The following 14 crystals with the wurtzite structure were calculated with MACE-MPA-0 in MACE 0.3.16, and the table gives their estimated Vickers hardness, lattice parameter a and elastic constant C33.

```
crystal	estimated Vickers hardness (GPa)	a (Å)	C33 (GPa)
SiSn	4.04	4.26	117.66
AlP	6.50	3.88	180.55
BP	15.35	3.19	354.77
GeC	16.46	3.26	384.98
InSb	2.70	4.68	75.07
InP	4.26	4.22	115.69
AlSb	3.66	4.39	90.81
InN	7.87	3.59	183.25
GaP	6.36	3.89	186.41
GaSb	4.00	4.39	103.66
GaN	15.41	3.20	346.54
SiGe	7.01	3.94	170.09
SnC	7.45	3.57	219.58
GaAs	4.79	4.05	140.63
```

At the upper end of the lattice parameter a range is InSb with 4.68 Å. At the lower end is BP with 3.19 Å. Crystals with a larger lattice parameter a tend to have a lower elastic constant C33, though not in every case. A counterexample is SiSn against InP: its lattice parameter a is larger (4.26 Å against 4.22 Å), but its elastic constant C33 of 117.66 GPa is higher than the 115.69 GPa of InP. For the 3 crystals in the table that contain antimony, the lattice parameter a averages 4.49 Å. The remaining crystals average 3.73 Å.